Calculated minimum optical phonon frequency, elastic constant C11 and elastic constant C33 of crystals that contain carbon

Calculated values of minimum optical phonon frequency, elastic constant C11 and elastic constant C33 are given for 14 crystals that contain carbon. All calculations were carried out in MACE at the MACE-MPA-0 level.

```
crystal      structure  min. optical phonon at Γ (cm⁻¹)  C11 (GPa)  C33 (GPa)
Ca3ZrAs2C        P-6m2                            55.84         46         60
Si14GeC          P-42m                           109.10        110        112
ZrTaSiC            R3m                           100.36        262        121
ZrHfWC           P-6m2                            11.33         92        227
NbSiC2             R3m                           142.35        253        255
NbMoSiC           P3m1                           118.96        300        261
ScFeBC            P4mm                            48.06        225        298
Si7C5             P3m1                            92.54        262        321
ScCoBC            P4mm                            88.62        278        350
Nb5C6         P6_3/mcm                           106.48        407        402
MoSi4C5           P3m1                            99.20        376        411
HfTiWC2            R3m                            80.36        404        418
TiTa4NbC2N4       P3m1                            35.38        547        563
Nb4MoC2N3        P-6m2                            80.37        609        691
```

In general, the elastic constant C33 is higher where the elastic constant C11 is higher. A counterexample is ZrTaSiC, whose elastic constant C11 (262 GPa) is higher than that of ScFeBC (225 GPa) but whose elastic constant C33 (121 GPa) is lower than the value for ScFeBC (298 GPa). A further exception is found for NbMoSiC and Si7C5: NbMoSiC has the higher elastic constant C11 (300 GPa against 262 GPa), yet its elastic constant C33 is lower than that of Si7C5 (261 GPa against 321 GPa). Of the crystals listed, Nb4MoC2N3 has the highest elastic constant C11, 609 GPa, and Ca3ZrAs2C has the lowest elastic constant C11, 46 GPa. The 3 crystals that contain zirconium have a mean elastic constant C11 of 133 GPa, against 343 GPa for the rest. The calculations do not establish that every crystal listed can be made. Some of them are purely hypothetical.